Crystals that contain tellurium: volume per atom and density

For 8 crystals that contain tellurium, we calculate the volume per atom and density with PET-MAD-S 1.6, running the calculations in UPET 0.3.1, and collect the results in the table below. The mean atomic mass does not come from the calculations. It follows directly from the chemical formula.

\begin{tabular}{lrrrr}
\hline
crystal & structure & volume per atom (Å³) & density (g/cm³) & mean atomic mass (u) \\
\hline
Cu2HgSnTe4 & Fmm2 & 30.41 & 6.5 & 119.60 \\
CuAgHgSnTe4 & C2 & 32.18 & 6.5 & 125.14 \\
Ca4ZrHf3Te12 & P-1 & 31.08 & 6.2 & 115.91 \\
Ge2TeSe & P4/mmm & 24.63 & 5.9 & 87.96 \\
ZnGa2Te4 & I-4 & 30.65 & 5.5 & 102.18 \\
Be2Cd2Te3Se & R3m & 27.04 & 5.4 & 88.08 \\
WMo2TeO12 & Imm2 & 13.68 & 5.3 & 43.46 \\
Mg2Cd2TeSe3 & P3m1 & 29.26 & 4.5 & 79.74 \\
\hline
\end{tabular}

The volume per atom ranges from 13.68 Å³ for WMo2TeO12 up to 32.18 Å³ for CuAgHgSnTe4. Crystals with a higher mean atomic mass mostly have a larger volume per atom as well. With a mean atomic mass of 119.60 u, Cu2HgSnTe4 outranks Ca4ZrHf3Te12 at 115.91 u. Its volume per atom, however, comes out smaller: 30.41 Å³ for Cu2HgSnTe4 against 31.08 Å³ for Ca4ZrHf3Te12.